# Computed outward shift of the neighbours, maximum shift of a host atom and defect formation energy of point defects in crystals that contain copper

The following table gives the outward shift of the neighbours, maximum shift of a host atom and defect formation energy of 15 point defects in crystals that contain copper. The values are results of PET-OMat-S calculations carried out in UPET.

```
crystal       crystal structure                                                                 defect  mean outward shift of neighbours (Å)  max. shift of a host atom (Å)  defect formation energy (eV)
MnCuAs                     Pnma                                    As-on-Cu antisite, cell of 24 atoms                                -0.015                           0.69                           1.1
CrCuS2                      R3m                              S vacancy (6-fold site), cell of 27 atoms                                -0.255                           0.59                           2.5
Ti3Ta3Cu2Ru4              P-3m1                             Ru vacancy (8-fold site), cell of 35 atoms                                -0.112                           0.21                           2.2
ScGaCu2O4                 P-3m1                                           Ga vacancy, cell of 31 atoms                                 0.183                           0.19                           6.3
FeCu2Se2S                  P3m1                             Cu vacancy (next to 3 S), cell of 35 atoms                                 0.010                           0.15                           0.7
ScCuTeO                    Pmm2                                    Cu-on-Sc antisite, cell of 32 atoms                                -0.038                           0.12                           5.1
Ti2AlCu                    Cmmm                                           Cu vacancy, cell of 31 atoms                                 0.009                           0.12                           1.7
Al5Ni4Cu                   P4/m                                           Ni vacancy, cell of 29 atoms                                -0.056                           0.07                           1.0
SrCu4As2                   R-3m                                           Sr vacancy, cell of 27 atoms                                -0.009                           0.06                           2.7
CoNiCu                     P3m1                                           Co vacancy, cell of 26 atoms                                -0.019                           0.05                           1.4
Al2CoCu                  P4/mmm                                           Cu vacancy, cell of 31 atoms                                -0.018                           0.05                           0.6
MgCuSn             half-Heusler                                           Mg vacancy, cell of 23 atoms                                -0.003                           0.04                           1.5
Al5CuWMo                   Cmmm  Cu vacancy, +1.5% biaxial strain in the (110) plane, cell of 31 atoms                                -0.022                           0.04                           1.4
Cu7Ir                    P4/mmm                             Cu vacancy (site 2 of 4), cell of 31 atoms                                -0.020                           0.03                           1.1
CoNiCu4                    R-3m                                    Cu-on-Ni antisite, cell of 24 atoms                                 0.025                           0.02                          -0.2
```

The maximum shift of a host atom and the outward shift of the neighbours show no evident connection here.

The defects considered carry no charge. Their energies are stated for atoms exchanged with the pure elements.